Point defects in crystals that contain selenium and their maximum shift of a host atom and gap between filled and empty levels

We calculated the maximum shift of a host atom and gap between filled and empty levels of 12 point defects in crystals that contain selenium with LDA, using CP2K, and the results are listed below.

| crystal | crystal structure | defect | max. shift of a host atom (Å) | gap between filled and empty levels (eV) |
|---|---|---|---|---|
| Sn2SeS3 | C2/m | Se interstitial, cell of 25 atoms | 1.999 | 0.00 |
| Pb2TeSe | R-3m | Te interstitial, cell of 29 atoms | 1.381 | 0.06 |
| InSe | P6_3/mmc | In vacancy, cell of 31 atoms | 1.327 | 0.00 |
| Ga3InSe4 | P3m1 | Se interstitial, cell of 33 atoms | 1.222 | 0.34 |
| ZnHgTeSe | R3m | Se-on-Hg antisite, cell of 28 atoms | 0.957 | 0.00 |
| Al2GaInSe6 | R3 | In interstitial, cell of 31 atoms | 0.543 | 0.00 |
| Ga3InSe3S | P3m1 | Se vacancy (site 1 of 3), cell of 31 atoms | 0.278 | 0.41 |
| Sb2TeSeS | R3m | Se vacancy, cell of 34 atoms | 0.238 | 0.09 |
| BiSb3Se6 | – | Se vacancy (site 4 of 6), sheet, cell of 19 atoms | 0.234 | 0.00 |
| Ge3TeSeS | P3m1 | S-on-Te antisite, cell of 24 atoms | 0.181 | 0.13 |
| Mo2TeSe2S | P3m1 | Mo-on-S antisite, cell of 24 atoms | 0.170 | 0.00 |
| MoTeSe | Cm | Te vacancy (site 4 of 4), cell of 23 atoms | 0.072 | 0.00 |

Knowing the maximum shift of a host atom of one of these crystals tells you little about its gap between filled and empty levels. Among these crystals, the Se interstitial in Sn2SeS3 has the largest maximum shift of a host atom (1.999 Å) and the Te vacancy in MoTeSe the smallest (0.072 Å).